I calculated the mean nearest-neighbour distance, band gap and ionisation energy of 6 films with (10-10) faces with PBE+D3 in SIESTA. The results are in the table.

```
crystal,crystal structure,film,mean nearest-neighbour distance (Å),band gap (eV),ionisation energy (eV)
ZnTe(10-10),wurtzite,11.3 Å,2.6323,1.9,5.22
CuI(10-10),wurtzite,3.7 Å,2.5738,2.3,4.47
Zn3Te2Se(10-10),–,"11 Å, Se at the surface",2.5363,1.8,5.39
Zn3Te2S(10-10),–,"11 Å, S at the surface",2.4778,1.6,5.34
InN(10-10),wurtzite,6.1 Å,2.1088,0.8,5.20
ZnO(10-10),wurtzite,8.4 Å,1.9333,1.2,5.92
```

Of the crystals in the table, CuI(10-10) has the largest band gap, 2.3 eV, and InN(10-10) the smallest band gap, 0.8 eV. Crystals with a larger band gap mostly have a larger mean nearest-neighbour distance as well, though not without exceptions. Not every pair follows the tendency. CuI(10-10) has a larger band gap than ZnTe(10-10) (2.3 eV against 1.9 eV), yet its mean nearest-neighbour distance of 2.5738 Å is smaller than the 2.6323 Å of ZnTe(10-10).